This table covers 14 point defects in crystals that contain aluminium. The columns give distance to the site's neighbours and density of states near the Fermi level, calculated with HSE06 using the unnamed code.

| crystal | crystal structure | defect | mean distance to neighbours (Å) | DOS within 0.4 eV of the Fermi level (states/eV per atom) |
|---|---|---|---|---|
| Ti2AlN | P6_3/mmc | 12.5% Si | 2.857 | 0.33 |
| AlPt | P2_13 | Sn-doped, cell of 32 atoms | 2.824 | 0.19 |
| NbAl3 | I4/mmm | As-doped, cell of 36 atoms | 2.824 | 0.17 |
| Al | I4/mmm | Be-doped, cell of 36 atoms | 2.779 | 0.32 |
| AlRu | CsCl type | 25% Gd | 2.759 | 0.36 |
| TiAl2NiCu4 | Pmmm | 25% Ge, +1% biaxial strain in the (010) plane | 2.693 | 0.40 |
| La2MgZn3Al4 | P-4m2 | Hg-doped, cell of 30 atoms | 2.689 | 0.29 |
| TaAlCo2 | Heusler | Cd-doped, cell of 32 atoms | 2.652 | 0.31 |
| AlAs | NiAs type | Ga-doped, cell of 48 atoms | 2.650 | 0.16 |
| Al3Ru4Mo | I4/mmm | Cu-doped, cell of 32 atoms | 2.637 | 0.17 |
| Al2Cu | I4/mcm | 12.5% V | 2.572 | 0.34 |
| Al4Ni3Rh | P4/mmm | Mn-doped, cell of 32 atoms | 2.451 | 0.34 |
| Ta4AlC3 | P6_3/mmc | 12.5% Ti | 2.185 | 0.20 |
| Ti2AlC | P6_3/mmc | V-doped, cell of 32 atoms | 2.015 | 0.27 |

The distance to the site's neighbours ranges from 2.015 Å for V-doped Ti2AlC to 2.857 Å for Ti2AlN with 12.5% Si. In these data, the density of states near the Fermi level does not follow the distance to the site's neighbours in any clear way. Consider Ti2AlN with 12.5% Si and As-doped NbAl3. Their distance to the site's neighbours is almost equal, at 2.857 Å and 2.824 Å. Their density of states near the Fermi level is not, at 0.33 states/eV per atom and 0.17 states/eV per atom.